### The minimum direct gap, ionisation energy and electron affinity of films with (11-20) faces that contain arsenic

The table below lists the minimum direct gap, ionisation energy and electron affinity of 11 films with (11-20) faces that contain arsenic, which I calculated with LDA in GPAW. I should add that the structures themselves were relaxed earlier with r2SCAN, not with the method used for these values.

<table>
<tr><th>crystal</th><th>crystal structure</th><th>film</th><th>minimum direct gap (eV)</th><th>ionisation energy (eV)</th><th>electron affinity (eV)</th></tr>
<tr><td>AlGa2SbAs2(11-20)</td><td>P3m1</td><td>8.2 Å</td><td>1.25</td><td>5.122</td><td>4.3</td></tr>
<tr><td>Ga2BSbAs2(11-20)</td><td>P3m1</td><td>9.7 Å</td><td>0.81</td><td>5.035</td><td>4.5</td></tr>
<tr><td>GaAlAs2(11-20)</td><td>P3m1</td><td>16.0 Å</td><td>1.14</td><td>5.194</td><td>4.1</td></tr>
<tr><td>Al2AsP(11-20)</td><td>R3m</td><td>3.9 Å</td><td>2.20</td><td>6.053</td><td>3.9</td></tr>
<tr><td>AlGaSbAs(11-20)</td><td>R3m</td><td>6.3 Å</td><td>0.29</td><td>5.061</td><td>4.9</td></tr>
<tr><td>SrAl2GaAs(11-20)</td><td>P3m1</td><td>4.2 Å</td><td>0.69</td><td>4.093</td><td>3.4</td></tr>
<tr><td>RbPb2AsBr2(11-20)</td><td>P-6m2</td><td>8.6 Å</td><td>0.84</td><td>4.355</td><td>3.6</td></tr>
<tr><td>AlGaAsP(11-20)</td><td>P3m1</td><td>9.8 Å</td><td>1.45</td><td>5.522</td><td>4.1</td></tr>
<tr><td>RbAsF6(11-20)</td><td>R-3</td><td>11.4 Å</td><td>5.26</td><td>9.408</td><td>4.2</td></tr>
<tr><td>CuSiAsS(11-20)</td><td>R3m</td><td>7.5 Å</td><td>0.78</td><td>5.435</td><td>4.9</td></tr>
<tr><td>SbAs(11-20)</td><td>R3m</td><td>10.1 Å</td><td>0.18</td><td>4.740</td><td>4.6</td></tr>
</table>

Of the crystals in the table, RbAsF6(11-20) has the highest ionisation energy (9.408 eV) and SrAl2GaAs(11-20) the lowest (4.093 eV). Where the ionisation energy is higher, the minimum direct gap is mostly larger as well. Compare AlGaSbAs(11-20) and RbPb2AsBr2(11-20). The ionisation energy is 5.061 eV for AlGaSbAs(11-20) and 4.355 eV for RbPb2AsBr2(11-20), the minimum direct gap 0.29 eV and 0.84 eV. Here the crystal with the higher ionisation energy has the smaller minimum direct gap, contrary to the trend. CuSiAsS(11-20) and AlGa2SbAs2(11-20) break the tendency too. I get a higher ionisation energy for CuSiAsS(11-20) (5.435 eV, compared with 5.122 eV for AlGa2SbAs2(11-20)), but the minimum direct gap of CuSiAsS(11-20) is smaller, at 0.78 eV compared with 1.25 eV.